We consider 15 crystals that contain sulfur. Their band gap, effective electron mass and effective hole mass were calculated with VASP 6.6.1 at the r2SCAN level and are listed below. The crystal structures had been relaxed with r2SCAN+D3(BJ) before these calculations.

| crystal | structure | band gap (eV) | electron mass (mₑ) | hole mass (mₑ) |
|---|---|---|---|---|
| Hg2SO4 | P2/c | 2.32 | 0.38 | 0.5 |
| Cd2SO4 | P2/c | 2.05 | 0.37 | 0.5 |
| Mg2In2Te2S3 | P-3m1 | 1.51 | 0.32 | 0.3 |
| Zr2HfS6 | P-3m1 | 1.18 | 0.68 | 0.8 |
| BiSbS3 | Cm | 1.16 | 0.29 | 2.1 |
| GaInSeS | R3m | 1.12 | 0.17 | 0.3 |
| W2Se3S | Cm | 1.11 | 0.55 | 0.8 |
| Sb4Se3S3 | P2_1/m | 1.00 | 0.34 | 0.8 |
| In4Se3S | P-6m2 | 0.93 | 0.13 | 0.3 |
| ZrSeS | P3m1 | 0.92 | 0.62 | 0.4 |
| ZrPtS4 | P2/m | 0.90 | 0.45 | 0.6 |
| WMoTeS3 | Cm | 0.81 | 0.56 | 1.0 |
| Hf2Se3S | P3m1 | 0.79 | 0.51 | 0.3 |
| Sb4Te3S3 | P2_1/m | 0.57 | 0.23 | 0.5 |
| ZrTiSe2S2 | P3m1 | 0.32 | 0.77 | 0.2 |

The effective electron mass ranges from 0.13 mₑ for In4Se3S to 0.77 mₑ for ZrTiSe2S2. In this table, the band gap and the effective electron mass show no clear relation. Of the crystals in the table, 4 contain zirconium. Their mean effective electron mass is 0.63 mₑ, and that of the others 0.35 mₑ.